### Crystals that contain nitrogen: band gaps

For 9 crystals that contain nitrogen, band gaps were calculated with RPBE in SIESTA and are tabulated below. The underlying crystal structures were obtained by relaxation with PBEsol. The mean atomic mass is not a calculated result but follows from the formula.

| crystal | mean atomic mass (u) | band gap (eV) |
|---|---|---|
| TiMoN (P3m1) | 52.6 | 0.000 |
| Al2GaN3 (Cmc2_1) | 27.6 | 3.623 |
| ZrHfTi4N6 (P3m1) | 45.4 | 0.000 |
| MnSnPN (P3m1) | 54.7 | 0.000 |
| Y6AlGaN8 (C2/m) | 46.4 | 0.528 |
| TiNb3N4 (Pm-3m) | 47.8 | 0.000 |
| Ge3N4 (I-43d) | 39.1 | 2.034 |
| AlN (wurtzite) | 20.5 | 4.378 |
| AlIn3N4 (P6_3mc) | 53.4 | 0.786 |

Band gap and mean atomic mass tend to move in opposite directions across the table. The trend does not hold for AlIn3N4 and ZrHfTi4N6: with a larger band gap (0.786 eV against 0.000 eV), AlIn3N4 has a higher mean atomic mass (53.4 u against 45.4 u). Averaged over the 4 crystals that contain aluminium, the band gap is 2.329 eV. The remaining crystals average 0.407 eV.